Computed bulk modulus and shear modulus for crystals of space group I4_1md

Listed below are the bulk modulus and shear modulus of 9 crystals of space group I4_1md, as calculated with PET-MAD-S 1.6 in UPET 0.3.1. Unlike the other columns, the mean atomic mass was not calculated but taken from the formula.

| crystal | bulk modulus (GPa) | shear modulus (GPa) | mean atomic mass (u) |
|---|---|---|---|
| TaGe | 169 | 113 | 126.79 |
| TaSi | 166 | 99 | 104.52 |
| NbAs | 155 | 86 | 83.91 |
| BaSiGe | 42 | 25 | 79.35 |
| Ga2TeS2 | 32 | 23 | 66.23 |
| NbS | 174 | 66 | 62.48 |
| NbP | 169 | 98 | 61.94 |
| CaCuAs | 63 | 36 | 59.52 |
| NbN | 298 | 213 | 53.46 |

The highest bulk modulus in the table belongs to NbN, at 298 GPa, and the lowest to Ga2TeS2, at 32 GPa. Crystals with a higher shear modulus mostly have a higher bulk modulus as well, though the rule does not hold for every pair. For TaSi and NbS the tendency is reversed: shear modulus 99 GPa against 66 GPa, bulk modulus 166 GPa against 174 GPa, so TaSi has the higher shear modulus but the lower bulk modulus. The 4 crystals that contain niobium have a mean bulk modulus of 199 GPa. For the others, the mean is 94 GPa.